### Density of states near the Fermi level, basal-plane product of resistivity and mean free path and Drude plasma energy in a set of crystals of three elements

Using r2SCAN+rVV10 in the unnamed plane-wave code, the density of states near the Fermi level, basal-plane product of resistivity and mean free path and Drude plasma energy were calculated for 6 crystals of three elements, and these values make up the table below. These calculations start from crystal structures which had been relaxed with PBEsol beforehand.

| crystal | DOS within 0.2 eV of the Fermi level (states/eV per atom) | basal-plane product of resistivity and mean free path (×10⁻¹⁶ Ω m²) | Drude plasma energy (eV) |
|---|---|---|---|
| LaMo2B2 (I4/mmm) | 0.244 | 15.8 | 4.1 |
| LaAu2B2 (I4/mmm) | 0.296 | 16.5 | 4.8 |
| LaCo2B2 (I4/mmm) | 0.399 | 16.6 | 3.9 |
| Al3AsN2 (P3m1) | 0.191 | 17.0 | 4.4 |
| Ga3AsN2 (P3m1) | 0.114 | 39.6 | 2.7 |
| In3AsN2 (P3m1) | 0.145 | 40.9 | 2.3 |

- The two ends of the range of basal-plane product of resistivity and mean free path are In3AsN2, with the largest basal-plane product of resistivity and mean free path of 40.9 ×10⁻¹⁶ Ω m², and LaMo2B2, with the smallest basal-plane product of resistivity and mean free path of 15.8 ×10⁻¹⁶ Ω m².
- There is a tendency in the table for a higher density of states near the Fermi level to go together with a smaller basal-plane product of resistivity and mean free path, even if not every crystal fits it.
- An example that breaks the trend is LaCo2B2, whose density of states near the Fermi level of 0.399 states/eV per atom is higher than the 0.244 states/eV per atom of LaMo2B2, but whose basal-plane product of resistivity and mean free path of 16.6 ×10⁻¹⁶ Ω m² is larger than the 15.8 ×10⁻¹⁶ Ω m² of LaMo2B2.